## Computed values for crystals with the rock-salt structure: volume per atom, maximum zone-centre phonon frequency without LO shift and density

The table below gives the volume per atom, maximum zone-centre phonon frequency without LO shift and density of 12 crystals with the rock-salt structure, calculated with revPBE in Quantum ESPRESSO 7.5. The mean atomic mass is not a calculated result but follows from the formula.

| crystal | volume per atom (Å³) | mean atomic mass (u) | max. phonon at Γ, no LO shift (cm⁻¹) | density (g/cm³) |
|---|---|---|---|---|
| HfN | 11.842 | 96.25 | 476.28 | 13.497 |
| HfC | 12.719 | 95.25 | 417.40 | 12.435 |
| HfB | 14.349 | 94.65 | 446.30 | 10.954 |
| LuTe | 27.930 | 151.28 | 138.53 | 8.994 |
| LuS | 19.611 | 103.52 | 265.42 | 8.765 |
| LaBi | 37.589 | 173.94 | 98.71 | 7.684 |
| YBi | 32.319 | 148.94 | 132.55 | 7.653 |
| ZrN | 12.232 | 52.62 | 467.35 | 7.143 |
| SrTe | 39.097 | 107.61 | 103.89 | 4.571 |
| SrSe | 32.151 | 83.30 | 120.14 | 4.302 |
| ScN | 11.628 | 29.48 | 273.04 | 4.210 |
| SrS | 28.541 | 59.84 | 162.90 | 3.482 |

- The values of volume per atom span the interval between ScN, with 11.628 Å³, and SrTe, with 39.097 Å³.
- The maximum zone-centre phonon frequencies without LO shift and volumes per atom broadly run in opposite directions: crystals with a higher maximum zone-centre phonon frequency without LO shift mostly show a smaller volume per atom.
- HfB is an exception: its maximum zone-centre phonon frequency without LO shift is higher than that of ScN (446.30 cm⁻¹ against 273.04 cm⁻¹), yet its volume per atom is larger (14.349 Å³ against 11.628 Å³).